Memo on mean nearest-neighbour distance, Poisson's ratio and estimated Vickers hardness of crystals that contain silicon

This memo covers 15 crystals that contain silicon. For each one the table gives the mean nearest-neighbour distance, Poisson's ratio and estimated Vickers hardness, calculated with LDA in CP2K.

```
crystal	mean nearest-neighbour distance (Å)	Poisson's ratio	estimated Vickers hardness (GPa)
Si3Sn5 (P-43m)	2.600	0.2382	5.71
SiGe4Sn3 (P-43m)	2.486	0.2250	6.25
Si6GeSn5 (Cm)	2.438	0.2551	5.13
Si5GeSn2 (P-42m)	2.416	0.2275	7.73
Si5Ge3Sn2 (R3m)	2.412	0.2839	5.46
SiGe7 (P-43m)	2.397	0.2025	8.51
Si3Ge2Sn (P3m1)	2.396	0.2171	8.10
Si4GeSn (I-4m2)	2.391	0.2233	8.37
Si3Sn (C2/m)	2.383	0.2298	8.00
SiGe (P-6m2)	2.356	0.2107	9.28
Si5Ge3 (P-43m)	2.353	0.2113	9.57
Si5Ge3 (Amm2)	2.352	0.2689	6.64
Si3Ge (P3m1)	2.346	0.2179	9.59
Si3Ge (P2/m)	2.340	0.2167	9.64
SiSnC2 (P3m1)	1.952	0.1991	20.42
```

No crystal in the table exceeds Si5Ge3Sn2 in Poisson's ratio (0.2839), and none falls below SiSnC2 (0.1991). I see a tendency for the estimated Vickers hardness to run against the Poisson's ratio: where the Poisson's ratio is higher, the estimated Vickers hardness is mostly lower. Not every crystal fits. Compared with SiGe7, Si3Ge (P3m1) has a higher Poisson's ratio (0.2179 versus 0.2025) but a higher estimated Vickers hardness (9.59 GPa versus 8.51 GPa). The same happens with Si3Sn and SiGe4Sn3. Although Si3Sn has the higher Poisson's ratio (0.2298 versus 0.2250), its estimated Vickers hardness is higher: 8.00 GPa against 6.25 GPa for SiGe4Sn3.